Crystals of four elements: minimum direct gap, formation energy, volume per atom and density

Using the unnamed code with r2SCAN, we computed the minimum direct gap, formation energy, volume per atom and density of 15 crystals of four elements. The table gives the values.

```
crystal             minimum direct gap (eV)  formation energy (eV/atom)  volume per atom (Å³)  density (g/cm³)
Hf2AlPt2Sb (I-42d)                    1.148                       -1.12                 20.50            12.09
KHf2BiO6 (I-42m)                      2.895                       -2.83                 13.50             8.62
ZrHf2SiO8 (R3m)                       2.920                       -3.17                 10.12             8.26
ZnCdSb2O7 (Imma)                      1.583                       -1.52                 11.99             6.72
Ba2ZrSnO6 (Fm-3m)                     4.836                       -3.06                 14.46             6.67
CaZr2PbO6 (I-42m)                     3.830                       -3.11                 13.61             6.41
AlGaAg2Te4 (I-4)                      1.162                       -0.39                 30.72             5.56
ScAlSb2O6 (R3m)                       3.766                       -2.39                 13.03             5.25
Mg4CdTe4Se (R-3m)                     0.950                       -0.93                 25.55             5.19
AlSbAsN (R3m)                         1.006                        0.38                 20.55             4.80
Y2Sc5AlN8 (P4/mmm)                    0.519                       -1.91                 11.94             4.71
ScGeSe2I (I-4m2)                      1.103                       -0.90                 30.40             4.40
Rb2SiI5Br (I4mm)                      0.530                       -1.12                 39.89             4.23
Ba2VSbO6 (Amm2)                       3.228                       -2.56                 23.78             3.79
Sc4InBP6 (P3m1)                       0.264                       -0.67                 22.52             3.02
```

The highest formation energy in the table was found for AlSbAsN, at 0.38 eV/atom. The lowest formation energy was that of ZrHf2SiO8, at -3.17 eV/atom. The minimum direct gap and the formation energy mostly moved in opposite directions: where the minimum direct gap was larger, the formation energy was usually lower. An exception to this was found in AlGaAg2Te4 compared with Y2Sc5AlN8: 1.162 eV against 0.519 eV for the minimum direct gap, which is larger for AlGaAg2Te4, but -0.39 eV/atom against -1.91 eV/atom for the formation energy, which is higher for AlGaAg2Te4. The 7 crystals that contain oxygen had a mean formation energy of -2.66 eV/atom, the others one of -0.83 eV/atom. These calculations said nothing about whether each crystal can be made. Some are known only on paper.